The following table holds maximum gap near the Fermi level and substitution energy of 16 aluminium-doped crystals that contain oxygen, as computed with PBEsol in VASP.

| crystal | crystal structure | defect | max. gap near the Fermi level (eV) | substitution energy (eV) |
|---|---|---|---|---|
| MgCoGeO4 | Imma | Al-doped, cell of 28 atoms | 0.56 | -3.09 |
| ScFeBi2O6 | R3 | Al-doped, cell of 40 atoms | 0.85 | -4.71 |
| MgZn7O8 | Amm2 | Al-doped, cell of 32 atoms | 0.88 | -2.91 |
| MgZn2O3 | I-4m2 | Al-doped, −2.4% biaxial strain in the (001) plane, cell of 30 atoms | 1.26 | -0.43 |
| LaSc2RuO6 | R3 | Al-doped, cell of 40 atoms | 1.43 | -5.97 |
| Mg2Zn3O5 | Cm | Al-doped, cell of 30 atoms | 1.60 | -2.68 |
| YAuO2 | P6_3/mmc | Al-doped, cell of 32 atoms | 1.77 | 2.63 |
| Ga3InO6 | R3 | Al-doped, cell of 40 atoms | 2.23 | -2.77 |
| HfSiSn2O8 | Cmm2 | Al-doped, cell of 48 atoms | 2.23 | -1.59 |
| ZnBeO2 | I-42d | Al-doped, cell of 32 atoms | 2.75 | -1.27 |
| Ba2ZnGe2O7 | P-42_1m | Al-doped, cell of 24 atoms | 3.20 | -0.63 |
| Cs2CdSe2O6 | R-3m | Al-doped, cell of 44 atoms | 3.58 | -1.53 |
| SiGe3O8 | C2 | Al-doped, cell of 24 atoms | 3.76 | -0.89 |
| Y2Si2O7 | C2/m | Al-doped, cell of 33 atoms | 4.70 | 2.69 |
| SiO2 | P2_1 | Al-doped, cell of 36 atoms | 5.38 | 2.56 |
| Si3CO8 | C2 | Al-doped, cell of 48 atoms | 5.67 | 2.16 |

The table shows the substitution energy mostly following the maximum gap near the Fermi level: larger maximum gap near the Fermi level, higher substitution energy. Compare Al-doped Cs2CdSe2O6 with Al-doped YAuO2: the maximum gap near the Fermi level of Al-doped Cs2CdSe2O6 is larger (3.58 eV against 1.77 eV), and still its substitution energy is lower, at -1.53 eV against 2.63 eV. We split the table: 5 crystals contain silicon and average 0.99 eV for the substitution energy, the remaining ones -2.12 eV. The defects are neutral, and their energies refer to atoms exchanged with the pure elements.